Here is what I got for 14 point defects in crystals that contain oxygen. The table lists their defect formation energy, gap between filled and empty levels and maximum shift of a host atom, all calculated with r2SCAN+rVV10 in the unnamed plane-wave code.

| crystal | crystal structure | defect | defect formation energy (eV) | gap between filled and empty levels (eV) | max. shift of a host atom (Å) |
|---|---|---|---|---|---|
| CdSiSnO5 | C2/c | Si-on-Sn antisite, cell of 48 atoms | -2.303 | 2.8 | 0.265 |
| ZrTi2Pb3O9 | Cm | Zr-on-Pb antisite (5-fold site), cell of 30 atoms | -2.054 | 0.0 | 0.622 |
| Mn2O3 | Ia-3 | Mn vacancy (site 1 of 2), cell of 39 atoms | -1.501 | 0.5 | 0.371 |
| BaO2 | Pnma | O vacancy (site 1 of 2), cell of 23 atoms | 0.790 | 3.9 | 1.106 |
| Ba2ZrTiO6 | P4mm | Li interstitial, cell of 31 atoms | 1.155 | 0.0 | 0.392 |
| Na7Al3O8 | P-1 | Li interstitial, cell of 37 atoms | 1.313 | 0.0 | 1.440 |
| BaAg2O2 | I4_1/amd | Ag vacancy, cell of 29 atoms | 1.446 | 0.0 | 0.197 |
| NiO2 | P-3m1 | F interstitial, cell of 28 atoms | 2.204 | 0.2 | 0.238 |
| HgO | Pnma | Hg interstitial, cell of 33 atoms | 2.641 | 0.6 | 0.747 |
| NiWO4 | P2/c | Ni vacancy, cell of 23 atoms | 4.862 | 0.0 | 0.127 |
| MgMnTeO6 | P312 | Te interstitial, cell of 28 atoms | 5.960 | 0.2 | 2.086 |
| LaY3O6 | P3m1 | Y vacancy (site 2 of 3), cell of 29 atoms | 14.325 | 0.2 | 0.602 |
| LaOF | R-3m | La vacancy, cell of 23 atoms | 14.952 | 0.8 | 0.210 |
| YNbO4 | C2/c | Y vacancy, cell of 23 atoms | 16.050 | 0.5 | 0.370 |

As far as I can tell, the defect formation energy doesn't follow the maximum shift of a host atom here, in either direction. I find almost equal maximum shift of a host atom values for the Mn vacancy in Mn2O3 and the Y vacancy in YNbO4, 0.371 Å and 0.370 Å, but a clear gap in the defect formation energy, -1.501 eV against 16.050 eV. The Y vacancy in YNbO4 has the highest defect formation energy in the table at 16.050 eV, and the Si-on-Sn antisite in CdSiSnO5 has the lowest defect formation energy at -2.303 eV.

I treated the defects as neutral and took the pure elements as the reference for exchanged atoms.